# Data on surface energy, mean nearest-neighbour distance and density of states near the Fermi level for films with (001) faces

For 17 films with (001) faces, the table reports surface energy, mean nearest-neighbour distance and density of states near the Fermi level. All entries come from PBE calculations run in the unnamed plane-wave code.

```
crystal,crystal structure,film,surface energy (J/m²),mean nearest-neighbour distance (Å),DOS within 0.2 eV of the Fermi level (states/eV per atom)
Ta4InTe4Se4(001),F-43m,11.2 Å,0.180,2.63,0.39
Mn2Ru3(001),Immm,13.3 Å,2.721,2.57,1.30
W2Mo5(001),C2/m,5.2 Å,3.213,2.56,1.23
TiSe(001),Pnma,6.3 Å,0.770,2.56,0.96
PtRu2(001),Immm,4.1 Å,2.946,2.55,1.77
TiSi(001),Pnma,10.0 Å,2.424,2.47,0.87
Fe(001),bcc,7.1 Å,2.536,2.44,1.09
AlCo(001),P2_13,9.2 Å,2.138,2.39,1.20
CrCoSi2(001),P2_1,4.6 Å,2.094,2.34,0.70
NiSi(001),Pnma,11.3 Å,1.898,2.28,0.40
HfC(001),rock salt,13.9 Å,1.706,2.28,0.13
CoWP(001),Pnma,13.5 Å,2.430,2.26,0.68
NbC(001),rock salt,17.9 Å,1.394,2.20,0.39
Hf2TiCN2(001),I4/mmm,20.6 Å,0.958,2.20,0.28
TiC(001),rock salt,4.3 Å,1.769,2.10,0.20
Ti6CN5(001),Cmmm,12.8 Å,1.141,2.08,0.38
TiV3O8(001),Immm,9.8 Å,0.369,1.87,0.39
```

Crystals with a higher density of states near the Fermi level mostly have a larger mean nearest-neighbour distance as well, though not without exceptions. AlCo(001) and Ta4InTe4Se4(001) run against this tendency: AlCo(001) has the higher density of states near the Fermi level of the two (1.20 states/eV per atom against 0.39 states/eV per atom), yet its mean nearest-neighbour distance is smaller (2.39 Å against 2.63 Å). Among all entries, Ta4InTe4Se4(001) shows the largest mean nearest-neighbour distance (2.63 Å) and TiV3O8(001) the smallest (1.87 Å).